We calculate the band gap, energy above the bulk, layer spacing and mean nearest-neighbour distance of 10 sheets that contain aluminium with PBE+D3(BJ), using GPAW 26.7.0, and collect the values in the table below.

```
crystal            form  band gap (eV)  energy above the bulk (J/m²)  layer spacing (Å)  mean nearest-neighbour distance (Å)
VAlSe2S2       2 layers           0.00                           0.5               5.83                                2.380
AlAuSe2        4 layers           0.42                           0.4               5.43                                2.449
AlGaIn2Te2Se2  2 layers           0.85                           0.3               8.40                                2.583
AlCuAsI        2 layers           0.00                           0.5               6.97                                2.499
VAlTe2Se2      2 layers           0.00                           0.6               6.34                                2.551
VAlTe4         2 layers           0.00                           0.6               6.60                                2.715
NbAlAs2Br2     2 layers           0.19                           0.4               6.26                                2.527
AlGaTe2        2 layers           1.14                           0.3               8.37                                2.583
VAlSe4         2 layers           0.00                           0.5               5.92                                2.464
Al2TeSe        4 layers           1.04                           0.3               8.32                                2.549
```

Where the energy above the bulk is higher, the band gap is mostly smaller. The mean band gap is 0.00 eV among the 4 crystals that contain vanadium and 0.61 eV among the others.